Here we look at 11 point defects in crystals that contain aluminium. Their defect formation energy and maximum shift of a host atom, as listed below, are results of calculations with PBE, performed in VASP.

```
crystal,crystal structure,defect,defect formation energy (eV),max. shift of a host atom (Å)
Al6As5P,Cm,"As vacancy (site 3 of 5), cell of 23 atoms",3.74,0.50
ScAlMgO4,R3m,"Sc interstitial, +0.5% biaxial strain in the (0001) plane, cell of 29 atoms",5.28,0.37
Al2Ga2AsN3,P3m1,"Ga vacancy (next to 1 N), cell of 31 atoms",-2.21,0.36
Hf4Al2CN,P-3m1,"B interstitial, cell of 33 atoms",0.49,0.27
Al5GaAs6,Pmm2,"Cu interstitial, cell of 25 atoms",1.82,0.16
AlGa5As2P4,P3m1,"As-on-Ga antisite (site 1 of 5), cell of 36 atoms",1.74,0.13
YSc6AlN8,C2/m,"N vacancy (next to 1 Al, 4 Sc and 1 Y), cell of 31 atoms",3.10,0.10
Al3AsP2,P3m1,"P-on-Al antisite (next to 4 P), cell of 24 atoms",2.79,0.08
Al7Cu,R-3m,"Al vacancy (site 3 of 4), cell of 31 atoms",0.75,0.07
Al3GaP4,P-43m,"P-on-Ga antisite, cell of 32 atoms",2.53,0.03
Ti4Al2CN,P-3m1,"C-on-N antisite, cell of 32 atoms",1.58,0.01
```

We find no clear connection between maximum shift of a host atom and defect formation energy among these crystals.